Using GFN1-xTB as implemented in tblite, the distance to the site's neighbours and density of states near the Fermi level were calculated for 13 point defects in crystals that contain tungsten. The results are shown below.

| crystal | crystal structure | defect | mean distance to neighbours (Å) | DOS within 0.4 eV of the Fermi level (states/eV per atom) |
|---|---|---|---|---|
| VWMo2S8 | Pmm2 | 6.25% As | 2.59 | 0.61 |
| NbWS4 | – | V-doped, sheet, cell of 36 atoms | 2.40 | 0.57 |
| NbWMo2Se8 | P3m1 | 16.7% Al | 2.54 | 0.50 |
| NbWSeS3 | – | 25% Cl, sheet | 2.58 | 0.50 |
| NbWMo2S8 | P3m1 | Sc-doped, cell of 36 atoms | 2.47 | 0.48 |
| TaNbW2S8 | – | Cl-doped, sheet, cell of 36 atoms | 2.57 | 0.42 |
| TaWMo2Se8 | Pmm2 | Sb-doped, cell of 24 atoms | 2.86 | 0.39 |
| NbW3S8 | Pmm2 | As-doped, cell of 24 atoms | 2.53 | 0.38 |
| NbW2MoS8 | P-6m2 | P-doped, cell of 36 atoms | 2.53 | 0.36 |
| TaW3SeS7 | P3m1 | 4.76% P | 2.51 | 0.30 |
| TaW2MoS8 | P-6m2 | As-doped, cell of 36 atoms | 2.54 | 0.28 |
| ReW3S8 | Pmm2 | 6.25% Cl | 2.71 | 0.18 |
| ReWMo2S8 | – | 16.7% Nb, sheet | 2.42 | 0.15 |

The density of states near the Fermi level ranges from 0.15 states/eV per atom for ReWMo2S8 with 16.7% Nb up to 0.61 states/eV per atom for VWMo2S8 with 6.25% As. For this set, the distance to the site's neighbours and the density of states near the Fermi level appear to be unrelated. Averaged over the 7 crystals that contain niobium, the density of states near the Fermi level is 0.46 states/eV per atom, against 0.32 states/eV per atom for the remaining crystals.